The following table gives calculated values of change in volume per atom and distance to the site's neighbours for 12 point defects in crystals that contain carbon. All values were obtained with PET-OMAD-S in UPET 0.3.1.

| crystal | crystal structure | defect | change in volume (%) | mean distance to neighbours (Å) |
|---|---|---|---|---|
| Hf2CN | R-3m | W-doped, cell of 28 atoms | -1.167 | 2.26 |
| ZrC | rock salt | 6.25% Ta | -1.079 | 2.27 |
| TaMoC2 | P-6m2 | 11.1% Nb | -0.003 | 2.26 |
| NbW2CN2 | Cm | 25% Ta | 0.007 | 2.20 |
| TiTaNbC3 | P-3m1 | 25% Sc | 0.726 | 2.28 |
| Ta4NbC5 | R-3m | 20% B | 1.625 | 2.27 |
| WSiC2 | P6_3mc | 5.56% Bi | 1.714 | 2.24 |
| NbAlMoC | P-6m2 | 25% Cd | 1.953 | 3.05 |
| Sc2C | CdI2 type | 5.56% Ge | 1.990 | 2.54 |
| Ti3AlC2 | P6_3/mmc | 8.33% P | 2.405 | 2.29 |
| WC | WC type | Bi-doped, cell of 36 atoms | 2.632 | 2.38 |
| Ti2NbCN2 | Imm2 | 10% P | 3.855 | 2.34 |

In general, the change in volume per atom increases with the distance to the site's neighbours, although the correspondence is not strict. ZrC with 6.25% Ta departs from this tendency. Its distance to the site's neighbours is larger than that of WSiC2 with 5.56% Bi (2.27 Å against 2.24 Å), yet its change in volume per atom is smaller (-1.079 % against 1.714 %). Within this set, the largest distance to the site's neighbours belongs to NbAlMoC with 25% Cd (3.05 Å), while the smallest distance to the site's neighbours is found for NbW2CN2 with 25% Ta (2.20 Å).